Table of volume per atom and band gap for crystals of space group C2

Calculations with rev-vdW-DF2 in CP2K gave the volume per atom and band gap of 15 crystals of space group C2. These values are collected in the table.

```
crystal,volume per atom (Å³),band gap (eV)
In2TeS2,26.329,0.00
Ta3Si2Ge4,15.927,0.00
VGaCu4Se8,22.532,0.00
HfTiSi3Ge,15.841,0.00
Cd4Hg2Te4SeS,33.480,0.00
Re2N3F3,12.568,0.00
In2SeS2,24.104,0.00
Os2N3F3,12.171,0.00
Tc2N3F3,12.462,0.00
ZnCdAs2S6,22.224,1.29
ZnCdP2S6,21.068,1.74
Li2Ga2Se3S,22.856,2.04
Cs2AlGaS4,30.834,3.02
Si2SnO6,13.768,3.21
TiSi2O6,14.017,4.25
```

The table shows no clear relation between the band gap and the volume per atom. 7 crystals in the table contain sulfur. Their mean volume per atom is 25.842 Å³. The others average 14.911 Å³. The volume per atom is largest for Cd4Hg2Te4SeS and smallest for Os2N3F3. The values are 33.480 Å³ and 12.171 Å³.